The numbers below are calculated, not measured. They give electron affinity, band gap and surface energy for 10 films with (100) faces that contain oxygen, from PBEsol runs in Quantum ESPRESSO 7.5.

| crystal | crystal structure | film | electron affinity (eV) | band gap (eV) | surface energy (J/m²) |
|---|---|---|---|---|---|
| HfTiO4(100) | P2_1 | 4.9 Å | 4.65 | 2.733 | 1.305 |
| Nb2O5(100) | C2/m | 12.9 Å | 4.61 | 1.199 | 0.738 |
| Hf3SiO8(100) | Cmmm | 9.9 Å | 4.58 | 1.837 | 1.319 |
| CaMnO3(100) | Pnma | 5.3 Å | 4.30 | 0.783 | 1.031 |
| YVO4(100) | I4_1/amd | 7.1 Å | 4.25 | 3.112 | 0.559 |
| Ti2CO2(100) | I-4m2 | 9.8 Å | 4.19 | 0.174 | 1.071 |
| MgZn3Hg2O6(100) | C2 | 5.1 Å | 4.15 | 1.863 | 0.562 |
| MgZn3O4(100) | Imm2 | 3.5 Å | 3.85 | 1.665 | 1.110 |
| LaGaO3(100) | Pnma | 8.3 Å | 3.36 | 2.673 | 1.182 |
| K2HgO2(100) | I4/mmm | 5.8 Å | 2.50 | 0.582 | 0.500 |

I looked for a relation between band gap and electron affinity. In this table there isn't a clear one. YVO4(100) has the largest band gap, at 3.112 eV. Ti2CO2(100) has the smallest, at 0.174 eV.